The table below lists the minimum optical phonon frequency, volume per atom and basal-plane lattice thermal conductivity at 300 K of 7 crystals of space group I-42d, calculated with r2SCAN in the unnamed plane-wave code. The column with the mean atomic mass was not calculated in the simulations but taken from the formula of each crystal.

<table>
<tr><th>crystal</th><th>mean atomic mass (u)</th><th>min. optical phonon at Γ (cm⁻¹)</th><th>volume per atom (Å³)</th><th>basal-plane lattice thermal conductivity at 300 K (W/(m K))</th></tr>
<tr><td>CuBSe2</td><td>58.07</td><td>78.0</td><td>16.90</td><td>7</td></tr>
<tr><td>In2AsP</td><td>83.88</td><td>59.7</td><td>27.08</td><td>38</td></tr>
<tr><td>CdSiAs2</td><td>72.58</td><td>51.0</td><td>23.95</td><td>8</td></tr>
<tr><td>CdGeAs2</td><td>83.72</td><td>46.7</td><td>25.26</td><td>7</td></tr>
<tr><td>CdSnAs2</td><td>95.24</td><td>44.5</td><td>28.37</td><td>9</td></tr>
<tr><td>CdPbAs2</td><td>117.36</td><td>37.7</td><td>29.99</td><td>8</td></tr>
<tr><td>MgHgSe2</td><td>95.71</td><td>28.0</td><td>27.82</td><td>1</td></tr>
</table>

The mean atomic mass and the minimum optical phonon frequency tend to move in opposite directions in this table, although not every pair of crystals follows the pattern. In2AsP and CdSiAs2 go against this tendency. The mean atomic mass is 83.88 u for In2AsP and 72.58 u for CdSiAs2, so it is higher for In2AsP, but the minimum optical phonon frequency of In2AsP is higher: 59.7 cm⁻¹ compared with 51.0 cm⁻¹. The series CdSiAs2 51.0 cm⁻¹, CdGeAs2 46.7 cm⁻¹, CdSnAs2 44.5 cm⁻¹, CdPbAs2 37.7 cm⁻¹ replaces one element by the next one down its group, and each replacement lowers the minimum optical phonon frequency.